**Table of minimum direct gaps: crystals of three elements**

For 8 crystals of three elements, GPAW 26.7.0 calculations at the RPBE level give the minimum direct gaps shown below. All crystal structures had first been relaxed with PBEsol. The column of mean atomic mass follows directly from each formula.

| crystal | structure | mean atomic mass (u) | minimum direct gap (eV) |
|---|---|---|---|
| CsPbBr3 | Amm2 | 116.0 | 1.790 |
| AlInAs2 | R3m | 72.9 | 0.719 |
| Ga2In3P5 | Imm2 | 63.9 | 1.086 |
| ZnSiP2 | I-42d | 38.9 | 1.394 |
| Na3Cu5O4 | Cm | 37.6 | 0.952 |
| LiRhO2 | R-3m | 35.5 | 1.217 |
| Si5Ge2C3 | C2 | 32.2 | 0.613 |
| TiSiC2 | R3m | 25.0 | 1.430 |

Of all entries, CsPbBr3 has the largest minimum direct gap (1.790 eV) and Si5Ge2C3 the smallest (0.613 eV). No clear link between mean atomic mass and minimum direct gap appears here.